Calculated elastic constant C12 and longitudinal speed of sound of crystals that contain strontium

Listed below are 15 crystals that contain strontium with their elastic constant C12 and longitudinal speed of sound. All values were computed with PBEsol using Quantum ESPRESSO 7.5.

| crystal | C12 (GPa) | longitudinal speed of sound (km/s) |
|---|---|---|
| SrAg2Se2 (P-3m1) | 43.02 | 3.5 |
| Sr3SbCl3 (Pm-3m) | 7.80 | 4.0 |
| BaSrCl4 (P4/mmm) | 31.33 | 4.0 |
| SrZrN2 (R-3m) | 82.91 | 7.3 |
| Sr2ZnN2 (I4/mmm) | 35.19 | 5.1 |
| SrMoO3 (cubic perovskite) | 119.35 | 7.1 |
| SrAsH (R3m) | 24.44 | 4.0 |
| SrI2 (fluorite) | 10.74 | 2.8 |
| SrIr2 (cubic Laves) | 134.15 | 4.2 |
| SrPd2 (cubic Laves) | 78.21 | 4.2 |
| SrZn2N2 (P-3m1) | 58.40 | 6.2 |
| SrAg2Si2 (I4/mmm) | 34.50 | 5.0 |
| Sr6GeO8 (Fm-3m) | 52.99 | 6.0 |
| SrTl (CsCl type) | 24.07 | 2.7 |
| SrZrO3 (cubic perovskite) | 75.27 | 7.4 |

The highest longitudinal speed of sound in the table belongs to SrZrO3 (7.4 km/s), the lowest to SrTl (2.7 km/s). A higher longitudinal speed of sound generally goes with a higher elastic constant C12. The trend does not hold for SrZn2N2 against SrIr2. Although SrZn2N2 has a higher longitudinal speed of sound, 6.2 km/s compared with 4.2 km/s, its elastic constant C12 of 58.40 GPa is lower than the 134.15 GPa of SrIr2. Crystals that contain oxygen, 3 in number, show a mean longitudinal speed of sound of 6.8 km/s, while the others show 4.4 km/s.